The table below lists the maximum atomic spin moment and ionisation energy of 10 single layers, all calculated with HSEsol in VASP 6.6.1. The atomic positions and cell shapes had already been relaxed with PBE before the present calculations.

```
crystal,max. spin moment of an atom (μB),ionisation energy (eV)
MnPS3,4.5,6.3
MnBiSbTe4,4.5,5.1
MnPtSe2S2,3.6,6.0
MnPtS4,3.5,6.6
CrI3,3.2,6.6
CrBr3,3.1,7.7
CrCl3,3.0,8.5
CoCl2,2.7,8.1
V2WMoO10,1.0,7.7
CuF2,0.8,9.9
```

The maximum atomic spin moment and the ionisation energy run roughly against each other: a larger maximum atomic spin moment usually comes with a lower ionisation energy. CrCl3 and V2WMoO10 go against this trend. CrCl3 has the larger maximum atomic spin moment of the two (3.0 μB against 1.0 μB), yet its ionisation energy, 8.5 eV, is higher than that of V2WMoO10, 7.7 eV. The 4 crystals that contain manganese have a mean maximum atomic spin moment of 4.0 μB, compared with 2.3 μB for the rest.